Calculated values of distance to the site's neighbours, density of states near the Fermi level and change in volume per atom for point defects in crystals that contain nickel

Calculations with PBEsol in CP2K were made for 11 point defects in crystals that contain nickel, and the distance to the site's neighbours, density of states near the Fermi level and change in volume per atom obtained from them are listed below.

| crystal | crystal structure | defect | mean distance to neighbours (Å) | DOS within 0.4 eV of the Fermi level (states/eV per atom) | change in volume (%) |
|---|---|---|---|---|---|
| Zn4Ni3Cu | I4/mmm | 8.33% Ag, +1.6% biaxial strain in the (001) plane | 2.6440 | 0.403 | 1.9 |
| Cd3Ni | Cu3Au type | 16.7% Au | 2.8769 | 0.481 | -2.6 |
| Zr2Ni | I4/mcm | 25% Ag | 2.7957 | 1.155 | 4.3 |
| HfNi2Si2 | I4/mmm | 10% Cu | 2.2950 | 0.498 | 0.5 |
| Co2NiPtSi4 | Pm | 6.25% Al | 2.4999 | 0.302 | 0.5 |
| CaNiH3 | cubic perovskite | Pb-doped, cell of 40 atoms | 2.6055 | 0.178 | 1.6 |
| NiMo | P4/mmm | 25% W, +1.6% biaxial strain in the (001) plane | 2.6342 | 0.986 | 0.1 |
| ZnNiSn2 | P-3m1 | 11.1% Ag, −2% biaxial strain in the (0001) plane | 2.7933 | 0.385 | 0.9 |
| InNi3Sn2 | P6/mmm | Pb-doped, cell of 36 atoms | 2.6864 | 0.491 | 0.7 |
| NiPt3Si4 | Pm | 6.25% As | 2.6326 | 0.287 | 1.0 |
| MnNiGe | P6_3/mmc | 25% Au | 2.8577 | 0.594 | 10.0 |

The largest change in volume per atom in the table was that of MnNiGe with 25% Au, 10.0 %, and the smallest was that of Cd3Ni with 16.7% Au, -2.6 %. Across these crystals, the change in volume per atom did not follow the distance to the site's neighbours in any recognisable way. Although Cd3Ni with 16.7% Au and MnNiGe with 25% Au hardly differed in distance to the site's neighbours (2.8769 Å against 2.8577 Å), they differed clearly in change in volume per atom, which was -2.6 % for Cd3Ni with 16.7% Au and 10.0 % for MnNiGe with 25% Au.